**Densities of states at the Fermi level for crystals of space group I4/mmm**

The table lists 6 crystals of space group I4/mmm with their densities of states at the Fermi level, calculated with LDA in FLEUR. The crystal structures had been relaxed beforehand with PBEsol. The mean atomic mass is not a calculated result. It follows from the formula.

| crystal | mean atomic mass (u) | DOS at the Fermi level (states/eV per atom) |
|---|---|---|
| ScZn4 | 61.3 | 0.3 |
| TaSi2 | 79.0 | 0.3 |
| LaCo2B2 | 55.7 | 0.4 |
| LaCo2As2 | 81.3 | 0.6 |
| LaCo2P2 | 63.7 | 0.9 |
| Ni | 58.7 | 1.4 |

The density of states at the Fermi level does not follow the mean atomic mass in any clear way here.